Below are 10 crystals that contain vanadium with their density and mean nearest-neighbour distance. The values were calculated with PBEsol, using VASP 6.6.1. The mean atomic mass column comes from the formula, not from the calculations.

```
crystal            mean atomic mass (u)  density (g/cm³)  mean nearest-neighbour distance (Å)
VInSi2O8 (I-4m2)                   29.2              4.8                                 1.70
VCr2MoN4 (Pmm2)                    38.4              7.5                                 2.04
V4AlN3 (P6_3/mmc)                  34.1              5.6                                 2.08
V4N (Pm-3m)                        43.6              6.2                                 2.10
Nb3VWC5 (R3m)                      57.4              9.1                                 2.17
VCo2Si6 (P-3m1)                    37.5              4.7                                 2.30
V6SiSn (Pm-3)                      56.6              6.9                                 2.35
TaVWP3 (Cm)                        84.8              9.8                                 2.41
VSi3 (Pm-3n)                       33.8              4.3                                 2.43
VNi2 (Immm)                        56.1              8.5                                 2.49
```

The density ranges from 4.3 g/cm³ for VSi3 to 9.8 g/cm³ for TaVWP3. On the whole, the density is higher where the mean atomic mass is higher.

Not every pair follows the tendency. V4N has a higher mean atomic mass than VCr2MoN4 (43.6 u against 38.4 u), yet its density of 6.2 g/cm³ is lower than the 7.5 g/cm³ of VCr2MoN4. Although its atoms are heavier, V4N is less dense than VCr2MoN4, because its volume per atom is larger: 11.7 Å³ against 8.5 Å³. Density is mean atomic mass over volume per atom, so the extra room outweighs the extra mass. Of the crystals, 4 contain silicon. Their mean density is 5.2 g/cm³, that of the others 7.8 g/cm³.